Mean nearest-neighbour distance, formation energy and density of crystals that contain antimony

We ran PET-OMat-S calculations in UPET 0.3.1 for 12 crystals that contain antimony. The table gives the resulting mean nearest-neighbour distance, formation energy and density for each of them.

| crystal | structure | mean nearest-neighbour distance (Å) | formation energy (eV/atom) | density (g/cm³) |
|---|---|---|---|---|
| NiOs3Sb3As5 | Pm | 2.51 | -0.1019 | 10.0 |
| MnNi2Sb | P4_2/mmc | 2.59 | 0.0047 | 8.5 |
| La2ZnNiSb4 | P-4m2 | 2.94 | -0.7189 | 7.4 |
| Mn2SbAs | P-6m2 | 2.60 | -0.1114 | 7.0 |
| Tl2BiSbS4 | C2/m | 2.91 | -0.3735 | 6.7 |
| Al2InSb5N8 | I-4m2 | 2.05 | 0.3483 | 5.7 |
| Ga5InSb5As | Pmm2 | 2.67 | -0.1441 | 5.3 |
| Ga3Sb2As | P3m1 | 2.59 | -0.1793 | 5.2 |
| AlGa6Sb7 | Cm | 2.69 | -0.1410 | 5.1 |
| Ga4Sb3P | Amm2 | 2.55 | -0.1607 | 5.1 |
| AlGa3Sb4 | P-43m | 2.69 | -0.1414 | 5.0 |
| Rb4CuSbBr3 | P-6m2 | 3.30 | -1.1099 | 3.0 |

In most cases, the crystal with the larger mean nearest-neighbour distance has the lower formation energy. An exception: AlGa6Sb7 has a mean nearest-neighbour distance of 2.69 Å and Ga3Sb2As one of 2.59 Å, so the mean nearest-neighbour distance of AlGa6Sb7 is larger. Even so, the formation energy of AlGa6Sb7 (-0.1410 eV/atom) is higher than that of Ga3Sb2As (-0.1793 eV/atom). Among the entries, 3 crystals contain aluminium. Their formation energy averages 0.0220 eV/atom, and that of the other crystals -0.3217 eV/atom. Keep in mind that calculations like these don't show whether all of these crystals can actually be made. Some of them exist only on paper.